**Density of states near the Fermi level and work function of films that contain nitrogen**

The following table holds calculated values. It gives the density of states near the Fermi level and work function for 10 films that contain nitrogen. The calculations used r2SCAN in VASP 6.6.1. All structures had already been relaxed with LDA. This is a different method from the one used for the values.

```
crystal         crystal structure    film  DOS within 0.2 eV of the Fermi level (states/eV per atom)  work function (eV)
LaNiBN(100)                P4/nmm   3.7 Å                                                       0.52                2.64
HfTiN2(110)                P4/mmm   4.3 Å                                                       0.49                2.67
HfTi5N6(100)                 C2/m  13.5 Å                                                       0.38                3.06
TaNb2CN2(010)                Immm   8.8 Å                                                       0.43                3.14
Al2GaAsN2(100)              I-4m2   6.8 Å                                                       0.09                3.50
Hf2CN(10-10)                P-3m1   5.4 Å                                                       0.67                3.59
HfNbN2(11-20)               P-3m1   4.5 Å                                                       0.60                4.02
ZrHf3N4(100)                 Imm2   7.8 Å                                                       0.53                4.11
TaNbN2(11-20)               P-6m2   8.8 Å                                                       0.49                4.38
TaN(11-20)                WC type   8.7 Å                                                       0.48                4.58
```

Knowing the density of states near the Fermi level of a crystal here says little about its work function. The density of states near the Fermi level ranges from 0.09 states/eV per atom for Al2GaAsN2(100) to 0.67 states/eV per atom for Hf2CN(10-10). LaNiBN(100) and ZrHf3N4(100) have nearly the same density of states near the Fermi level, 0.52 states/eV per atom and 0.53 states/eV per atom. Their work function differs clearly, with 2.64 eV against 4.11 eV.